Below are calculated values for 10 crystals of space group Immm. The table gives the density of states near the Fermi level, mean nearest-neighbour distance and density, computed with PBEsol in Quantum ESPRESSO 7.5. The mean atomic mass is not a result of the calculations. It follows from the formula.

| crystal | DOS within 0.2 eV of the Fermi level (states/eV per atom) | mean atomic mass (u) | mean nearest-neighbour distance (Å) | density (g/cm³) |
|---|---|---|---|---|
| TaNb2P3 | 0.6 | 77 | 2.48 | 8.03 |
| V2NiSi6 | 0.5 | 37 | 2.38 | 4.34 |
| Ti2NbN3 | 0.4 | 38 | 2.11 | 6.57 |
| Ni2Pt | 1.4 | 104 | 2.54 | 14.32 |
| TiSi2 | 0.5 | 35 | 2.62 | 4.17 |
| HfTi2N3 | 0.4 | 53 | 2.12 | 8.68 |
| Ti2MoN3 | 0.4 | 39 | 2.09 | 6.84 |
| Cr3P4 | 0.5 | 40 | 2.32 | 5.59 |
| Cd2CuO3 | 0.1 | 56 | 2.03 | 7.77 |
| AlW2N3 | 0.3 | 73 | 2.03 | 12.83 |

The density of states near the Fermi level is highest for Ni2Pt (1.4 states/eV per atom) and lowest for Cd2CuO3 (0.1 states/eV per atom). Crystals with a larger mean nearest-neighbour distance mostly have a higher density of states near the Fermi level as well. TiSi2 and TaNb2P3 break the tendency. With 2.62 Å, TiSi2 has a larger mean nearest-neighbour distance than TaNb2P3, which has 2.48 Å. Yet the density of states near the Fermi level of TiSi2, 0.5 states/eV per atom, is lower than that of TaNb2P3, 0.6 states/eV per atom.